The table below lists the volume per atom and Young's modulus of 6 crystals that contain iron, all calculated with MEAM in LAMMPS 22 Jul 2025.

| crystal | structure | volume per atom (Å³) | Young's modulus (GPa) |
|---|---|---|---|
| FeCo | CsCl type | 11.680 | 221 |
| Fe4Co3Ni | Im-3m | 11.602 | 186 |
| Fe3CoNi | Fmm2 | 11.498 | 180 |
| Fe3Ni5 | Pmm2 | 11.370 | 193 |
| FeCo3 | C2/m | 11.298 | 203 |
| MnFeCo6 | Pmm2 | 11.239 | 189 |

If we sort the crystals by volume per atom, the Young's modulus values come out in no recognisable order. The volume per atom ranges from 11.239 Å³ for MnFeCo6 up to 11.680 Å³ for FeCo.